## Band gap, mean nearest-neighbour distance and formation energy for a set of crystals that contain zinc

The table lists the band gap, mean nearest-neighbour distance and formation energy of 12 crystals that contain zinc, calculated with PBE in VASP. The mean atomic mass is derived from the formula of each crystal and is not a calculated quantity.

```
crystal,band gap (eV),mean nearest-neighbour distance (Å),formation energy (eV/atom),mean atomic mass (u)
Na2ZnO2 (P2_1/c),1.45,2.11,-1.38,28.7
Zn4CoO5 (Immm),0.00,2.15,-1.13,40.0
MgZn3Cd2O6 (Pm),0.28,2.09,-1.37,45.1
Zn5SeS4 (Immm),0.00,2.53,-0.46,53.4
TaZnO3 (cubic perovskite),0.00,2.16,-1.92,58.9
ZnGeSeS (Pmm2),0.00,2.48,-0.35,62.3
Zn2Cu3 (R-3m),0.00,2.59,-0.01,64.3
Zn4TeSe2S (Ama2),1.07,2.46,-0.64,72.4
ZnSnAsP (I2_12_12_1),0.17,2.47,-0.19,72.5
Mn2ZnCdTe4 (R3m),0.27,2.73,-0.27,99.8
MgZnCdHgTe4 (Aem2),0.61,2.75,-0.48,114.1
MgZnCd6Hg2Te10 (Pm),0.27,2.82,-0.43,122.1
```

Crystals with a larger mean nearest-neighbour distance tend to have a higher mean atomic mass. The tendency does not hold for Zn5SeS4 and Zn4TeSe2S. The mean nearest-neighbour distance of Zn5SeS4 is larger, 2.53 Å against 2.46 Å, but its mean atomic mass, 53.4 u, is lower than that of Zn4TeSe2S, 72.4 u. At 2.82 Å, the mean nearest-neighbour distance of MgZnCd6Hg2Te10 is the largest in the set. That of MgZn3Cd2O6, 2.09 Å, is the smallest.

Measured band gaps are usually larger than those obtained with PBE.